For 11 crystals of three elements I ran BLYP calculations in Quantum ESPRESSO. The table shows the resulting mean nearest-neighbour distance and Fermi velocity. The mean atomic mass in the table is taken from the formula and is not a calculation result.

```
crystal  structure  mean nearest-neighbour distance (Å)  mean atomic mass (u)  mean Fermi velocity (×10⁵ m/s)
WMoN2        P-6m2                                 2.21                    77                            5.62
Nb2CN         Pmm2                                 2.27                    53                            3.45
Ta2CN        P-6m2                                 2.27                    97                            3.78
FeRu2Si    Heusler                                 2.60                    72                            3.43
TiNiSi2     P4/mmm                                 2.65                    41                            4.01
AlRu2Mo    Heusler                                 2.68                    81                            2.20
AlRu2W     Heusler                                 2.69                   103                            2.28
TiIrSi2     P4/mmm                                 2.70                    74                            4.32
Li2TiAl    Heusler                                 2.71                    22                            3.07
TiPtSi2     P4/mmm                                 2.73                    75                            4.26
FeRu2Sn    Heusler                                 2.74                    94                            3.75
```

WMoN2 has the highest Fermi velocity in the table at 5.62 ×10⁵ m/s, and AlRu2Mo has the lowest Fermi velocity at 2.20 ×10⁵ m/s. For these entries the mean nearest-neighbour distance and the Fermi velocity look unrelated, at least without a clear trend one way or the other. With a mean nearest-neighbour distance of 2.69 Å for AlRu2W and 2.70 Å for TiIrSi2, the two are close, yet the Fermi velocity comes out at 2.28 ×10⁵ m/s and 4.32 ×10⁵ m/s. Taking only the 3 crystals that contain aluminium, the average Fermi velocity is 2.52 ×10⁵ m/s. The remaining crystals average 4.08 ×10⁵ m/s.